For 8 crystals of three elements, I ran AM05 calculations in SIESTA 5.4.2 and collected the band gaps in the table below. All geometries come from an earlier relaxation with PBE. The mean atomic mass is not a calculated result. It follows directly from the chemical formula.

```
crystal          mean atomic mass (u)  band gap (eV)
Al4GeO8 (C2/m)                   23.7          3.544
ScAlN2 (P3m1)                    25.0          3.176
Zr3HfS8 (I-42m)                  59.1          0.832
TaNbC2 (P-6)                     74.5          0.000
Al4GaSb5 (I-4)                   78.6          1.020
Mo6SnAs (Pm-3)                   96.2          0.000
TiTaMo4 (Amm2)                  102.1          0.000
Pd3Pb2As (R-3m)                 134.8          0.000
```

The band gap and the mean atomic mass tend to move in opposite directions in this table. An exception to this is Al4GaSb5 compared with Zr3HfS8. Its band gap is larger (1.020 eV against 0.832 eV), and still its mean atomic mass (78.6 u) is higher than that of Zr3HfS8 (59.1 u). The 3 crystals that contain aluminium have a mean band gap of 2.580 eV, against 0.166 eV for the rest.